**Table of bulk modulus and Young's modulus: crystals of three elements**

The table lists bulk modulus and Young's modulus for 16 crystals of three elements, calculated with PET-OMAD-S in UPET 0.3.1.

| crystal | bulk modulus (GPa) | Young's modulus (GPa) |
|---|---|---|
| VMo3N4 (P-6m2) | 331 | 411.4 |
| ScInN2 (Pna2_1) | 137 | 115.5 |
| Ga4BAs5 (R3m) | 73 | 105.9 |
| Mg4GePb (P4/mmm) | 42 | 72.5 |
| K4PbTe3 (I4/mcm) | 18 | 20.3 |
| KYS2 (R-3m) | 44 | 71.3 |
| ZrTi7Si8 (Pmmm) | 130 | 127.0 |
| TiAgSi2 (P4/nmm) | 129 | 164.7 |
| YHfN2 (R-3m) | 202 | 360.1 |
| CaZrBi2 (R-3m) | 54 | 65.9 |
| Ca2AsP5 (Cm) | 51 | 58.8 |
| Ru6WMo (P-6m2) | 304 | 364.7 |
| AuPd2Te6 (P-31m) | 73 | 79.0 |
| Zn2TeSe (P3m1) | 55 | 64.8 |
| Si22GeSn (P1) | 84 | 118.0 |
| Nb6SnPb (Pm-3) | 152 | 123.2 |

A higher bulk modulus tends to go with a higher Young's modulus. Compare Zn2TeSe with Mg4GePb. With 55 GPa, Zn2TeSe has the higher bulk modulus (against 42 GPa), yet its Young's modulus of 64.8 GPa is lower than the 72.5 GPa of Mg4GePb.

The tendency also fails for ScInN2 and TiAgSi2. Although the bulk modulus of ScInN2 is higher (137 GPa against 129 GPa), its Young's modulus is lower (115.5 GPa against 164.7 GPa). The Young's modulus is highest for VMo3N4, at 411.4 GPa, and lowest for K4PbTe3, at 20.3 GPa. The 3 crystals that contain nitrogen have a mean Young's modulus of 295.7 GPa. The others average 110.5 GPa.